## Crystals with the cubic perovskite structure compared by lattice parameter a, elastic constant C11 and Young's modulus

This memo covers 8 crystals with the cubic perovskite structure. Their lattice parameter a, elastic constant C11 and Young's modulus come from PET-MAD-S 1.6 calculations run in UPET and are given in the table that follows.

| crystal | a (Å) | C11 (GPa) | Young's modulus (GPa) |
|---|---|---|---|
| BaZrO3 | 4.20 | 312.6 | 244.32 |
| CaSnO3 | 4.02 | 338.4 | 240.86 |
| SrZrO3 | 4.14 | 331.9 | 234.96 |
| GeSnO3 | 4.01 | 329.5 | 206.75 |
| SrMoO3 | 3.97 | 311.3 | 201.55 |
| NaMoN3 | 3.94 | 411.6 | 174.26 |
| CsScCl3 | 5.13 | 78.4 | 53.93 |
| KPtF3 | 4.32 | 130.3 | 35.58 |

The largest lattice parameter a in the table belongs to CsScCl3, and the smallest lattice parameter a belongs to NaMoN3. In most rows, a larger lattice parameter a is paired with a lower elastic constant C11. Treat this as a tendency, not a rule. When SrZrO3 and SrMoO3 are compared, the tendency is reversed: SrZrO3 has the larger lattice parameter a, 4.14 Å against 3.97 Å, yet its elastic constant C11 is higher, 331.9 GPa against 311.3 GPa. The 5 crystals that contain oxygen have a mean lattice parameter a of 4.07 Å. The others average 4.46 Å.